Calculated Fermi velocity and formation energy for crystals that contain hafnium

Listed below are the Fermi velocity and formation energy of 9 crystals that contain hafnium. The values were calculated with GPAW 26.7.0 at the WC level.

<table>
<tr><th>crystal</th><th>mean Fermi velocity (×10⁵ m/s)</th><th>formation energy (eV/atom)</th></tr>
<tr><td>HfWC2 (P-6m2)</td><td>7.14</td><td>−0.30</td></tr>
<tr><td>ZrHfN2 (P4/mmm)</td><td>10.39</td><td>−1.91</td></tr>
<tr><td>HfTaB2 (P4/mmm)</td><td>7.70</td><td>−0.56</td></tr>
<tr><td>HfTaC (P3m1)</td><td>2.97</td><td>−0.63</td></tr>
<tr><td>HfTlIrRu (F-43m)</td><td>3.97</td><td>−0.30</td></tr>
<tr><td>HfSiN2 (P4/mmm)</td><td>7.45</td><td>−0.67</td></tr>
<tr><td>HfTaC2 (P4/mmm)</td><td>7.97</td><td>−0.85</td></tr>
<tr><td>HfTaGe2 (P4/mmm)</td><td>5.03</td><td>−0.29</td></tr>
<tr><td>HfWB (P3m1)</td><td>3.29</td><td>−0.23</td></tr>
</table>

In most cases, the formation energy is lower where the Fermi velocity is higher. An exception is provided by HfTaGe2 and HfTaC: HfTaGe2 has the higher Fermi velocity (5.03 ×10⁵ m/s against 2.97 ×10⁵ m/s), yet its formation energy is higher (−0.29 eV/atom against −0.63 eV/atom). The upper end of the Fermi velocity range is occupied by ZrHfN2 (10.39 ×10⁵ m/s) and the lower end by HfTaC (2.97 ×10⁵ m/s).